**Calculated density and volume per atom of crystals of space group Pn-3m**

For 10 crystals of space group Pn-3m, the density and volume per atom were calculated with r2SCAN, using VASP 6.6.1, and the results are collected in the following table. Of the quantities listed, only the mean atomic mass is independent of the calculations, since it is fixed by the formula.

```
crystal,density (g/cm³),volume per atom (Å³),mean atomic mass (u)
Si2B,2.38,15.58,22.33
TiH2,2.82,9.80,16.63
Al2Ru,3.40,25.25,51.68
SiO2,3.71,8.97,20.03
CdO2,4.59,17.42,48.14
Zr2O,5.79,18.97,66.15
WS2,6.08,22.58,82.65
Pb2O,9.01,26.43,143.47
Au2S,9.64,24.46,142.00
MnPt2,11.19,22.02,148.37
```

Within this set, the largest volume per atom belongs to Pb2O (26.43 Å³), while the smallest volume per atom is found for SiO2 (8.97 Å³). In general, the mean atomic mass increases with the volume per atom, although the correspondence is not strict. Al2Ru departs from this trend. Its volume per atom is larger than that of MnPt2 (25.25 Å³ against 22.02 Å³), yet its mean atomic mass is lower (51.68 u against 148.37 u).